In this section I turn to 9 elemental crystals. Their Fermi velocity and product of resistivity and mean free path, as listed below, come from calculations with rev-vdW-DF2 that I carried out in VASP.

| crystal | mean Fermi velocity (×10⁵ m/s) | resistivity × mean free path (×10⁻¹⁶ Ω m²) |
|---|---|---|
| Li (bcc) | 8.37 | 9.5 |
| Mg (hcp) | 9.96 | 9.4 |
| Ag (fcc) | 14.11 | 8.5 |
| W (bcc) | 8.25 | 8.0 |
| Hf (fcc) | 4.74 | 5.9 |
| Ti (fcc) | 3.50 | 5.3 |
| Nb (bcc) | 5.52 | 3.9 |
| Ir (fcc) | 7.68 | 3.7 |
| Pt (fcc) | 4.12 | 3.5 |

- There is a tendency, though not a strict one, for the Fermi velocity to increase with the product of resistivity and mean free path.
- Consider Li and Ag. The product of resistivity and mean free path is 9.5 ×10⁻¹⁶ Ω m² for Li and 8.5 ×10⁻¹⁶ Ω m² for Ag, so Li has the larger product of resistivity and mean free path. Its Fermi velocity, however, is lower: 8.37 ×10⁵ m/s, as against 14.11 ×10⁵ m/s.
- I find another exception in Hf and Ir. With a product of resistivity and mean free path of 5.9 ×10⁻¹⁶ Ω m², Hf exceeds Ir (3.7 ×10⁻¹⁶ Ω m²), but the Fermi velocity of Hf, 4.74 ×10⁵ m/s, is lower than the 7.68 ×10⁵ m/s found for Ir.